Computed ionisation energy and minimum direct gap of selected films that contain tellurium

Listed below are the ionisation energy and minimum direct gap of 9 films that contain tellurium. All values were calculated at the HSEsol level, with VASP 6.6.1 used throughout. All structures had been relaxed previously, using PBE.

```
crystal	crystal structure	film	ionisation energy (eV)	minimum direct gap (eV)
NaAuTe(11-20)	P6_3/mmc	4.7 Å	4.109	1.203
RbCuTe(100)	P4/nmm	4.7 Å	2.990	1.282
HgZnTe2(11-20)	P3m1	6.8 Å	5.900	2.097
Cd2TeSe(11-20)	P3m1	9.1 Å	6.186	2.196
ZnTe(110)	zinc blende	13.1 Å	5.787	2.348
ZnHg2Te3(010)	Imm2	20.6 Å	5.506	0.853
GeTe(11-20)	R3m	6.3 Å	5.350	1.052
MgTe(10-10)	NiAs type	18.3 Å	6.134	2.064
HgTe(110)	zinc blende	4.7 Å	5.597	1.903
```

A higher ionisation energy is, in most cases, accompanied by a larger minimum direct gap. ZnHg2Te3(010) goes against this: its ionisation energy is higher than that of RbCuTe(100) (5.506 eV against 2.990 eV), yet its minimum direct gap is smaller (0.853 eV against 1.282 eV). A further exception is observed for MgTe(10-10) and ZnTe(110): the ionisation energy of MgTe(10-10) is higher (6.134 eV against 5.787 eV), but its minimum direct gap is smaller than that of ZnTe(110) (2.064 eV against 2.348 eV). Of all entries, ZnTe(110) has the largest minimum direct gap and ZnHg2Te3(010) the smallest, with 2.348 eV and 0.853 eV respectively.